### Results for crystals of space group P4/mmm: degree of spin polarisation near the Fermi level and density of states near the Fermi level

The table below contains 9 crystals of space group P4/mmm, together with their degree of spin polarisation near the Fermi level and density of states near the Fermi level as calculated in VASP with r2SCAN. The crystal structures had been relaxed with PBEsol before these calculations. The mean atomic mass is given by the formula of each crystal and does not come from the calculations.

<table>
<tr><th>crystal</th><th>mean atomic mass (u)</th><th>degree of spin polarisation (%)</th><th>DOS within 0.2 eV of the Fermi level (states/eV per atom)</th></tr>
<tr><td>La2NiSiO6</td><td>46</td><td>69.44</td><td>0.121</td></tr>
<tr><td>Y2AlRuO6</td><td>40</td><td>86.85</td><td>0.154</td></tr>
<tr><td>La2ScRuO6</td><td>52</td><td>95.13</td><td>0.198</td></tr>
<tr><td>BaHfFe2O6</td><td>52</td><td>46.33</td><td>0.418</td></tr>
<tr><td>CoRuBi2O6</td><td>67</td><td>71.24</td><td>0.475</td></tr>
<tr><td>FeCu</td><td>60</td><td>43.12</td><td>0.480</td></tr>
<tr><td>AlGaNi6</td><td>56</td><td>62.29</td><td>0.579</td></tr>
<tr><td>Fe4Ni3Pt</td><td>74</td><td>48.89</td><td>0.584</td></tr>
<tr><td>Co2IrMo</td><td>102</td><td>20.34</td><td>0.685</td></tr>
</table>

The degree of spin polarisation near the Fermi level broadly runs against the density of states near the Fermi level: where the density of states near the Fermi level is higher, the degree of spin polarisation near the Fermi level is mostly lower. An exception is found in La2ScRuO6 and La2NiSiO6: although the density of states near the Fermi level of La2ScRuO6 is higher (0.198 states/eV per atom against 0.121 states/eV per atom), its degree of spin polarisation near the Fermi level is higher than that of La2NiSiO6 (95.13 % against 69.44 %). The highest degree of spin polarisation near the Fermi level in the table belongs to La2ScRuO6, at 95.13 %, and the lowest to Co2IrMo, at 20.34 %.